The bulk modulus, Young's modulus and formation energy shown below were not measured but calculated, with SevenNet-l3i5 in SevenNet 0.13.0, for 20 crystals that contain carbon.

| crystal | structure | bulk modulus (GPa) | Young's modulus (GPa) | formation energy (eV/atom) |
|---|---|---|---|---|
| Al4Ga8C3 | C2 | 53.7 | 40.7 | 0.20 |
| TiZnCS | R3m | 54.5 | 44.0 | -0.10 |
| Si2Ge3Sn2C | Cmm2 | 68.9 | 67.9 | 0.24 |
| Si2Ge3C | I-4m2 | 90.5 | 88.9 | 0.37 |
| MgGaHC | P4/mmm | 134.5 | 101.7 | 0.41 |
| ZrNbC | R3m | 149.9 | 140.2 | -0.56 |
| NbGeC2 | P3m1 | 177.4 | 178.9 | 0.27 |
| ZnCr4SiC2 | P-6m2 | 183.5 | 141.1 | -0.20 |
| TaSiC2 | P-4m2 | 188.4 | 126.0 | -0.01 |
| Zr3Mo3Si2C4 | P-3m1 | 198.6 | 237.1 | -0.48 |
| TiTa2Nb5C4 | P3m1 | 201.5 | 209.6 | -0.55 |
| TaWC | P3m1 | 220.3 | 208.7 | -0.29 |
| TaC | zinc blende | 223.2 | 144.3 | -0.13 |
| NbVC2 | P-6m2 | 244.5 | 186.8 | -0.25 |
| Hf2Ti2CN3 | R-3m | 254.5 | 363.3 | -1.57 |
| TiVC2 | Fd-3m | 262.6 | 392.9 | -0.69 |
| Ti2TaVC4 | C2/m | 269.9 | 419.8 | -0.75 |
| TaMoC2 | P-6m2 | 280.1 | 390.4 | -0.14 |
| TiTaWC3 | Imm2 | 307.7 | 347.4 | -0.53 |
| CrMoC2 | R-3m | 323.6 | 258.1 | 0.16 |

As a rule of thumb for this table, a higher formation energy mostly comes with a lower Young's modulus, even if not every pair of crystals follows it. We should not expect the rule to hold for every pair. For CrMoC2 and ZrNbC, the formation energy values are 0.16 eV/atom and -0.56 eV/atom, so CrMoC2 has the higher one, but the Young's modulus values are 258.1 GPa and 140.2 GPa, and the Young's modulus of CrMoC2 is higher.

The tendency also fails for NbGeC2 compared with TiZnCS. Here NbGeC2 is the crystal with the higher formation energy (0.27 eV/atom versus -0.10 eV/atom), and still its Young's modulus is higher, since it comes to 178.9 GPa, whereas TiZnCS has 44.0 GPa. Reading down the column, we find that the formation energy is highest for MgGaHC, at 0.41 eV/atom, and lowest for Hf2Ti2CN3, at -1.57 eV/atom.